Crystals that contain copper, calculated net spin moments per atom

Calculations with revTPSS in VASP were performed for 9 crystals that contain copper, and the resulting net spin moments per atom are collected in the table below. The geometries were taken from an earlier relaxation with PBE. The mean atomic mass is determined by the formula alone and does not come from the calculations.

| crystal | net moment per atom (μB) | mean atomic mass (u) |
|---|---|---|
| Co3Ni4Cu (P2/m) | 0.975 | 59.39 |
| CoCu (P4/mmm) | 0.903 | 61.24 |
| Co3Cu5 (P2/m) | 0.633 | 61.82 |
| CoCuGe2O6 (R3) | 0.400 | 36.37 |
| AlCo2Cu (P4/mmm) | 0.339 | 52.10 |
| ZnCuO2 (P-4m2) | 0.242 | 40.23 |
| CoCu2Sn (P4/mmm) | 0.121 | 76.18 |
| MgCuW2O8 (P2) | 0.083 | 48.63 |
| Mn2In8CuAg (P422) | 0.006 | 99.99 |

The net spin moment per atom and the mean atomic mass do not appear to be related in any clear way here. The 6 crystals that contain cobalt have a mean net spin moment per atom of 0.562 μB, the others one of 0.110 μB.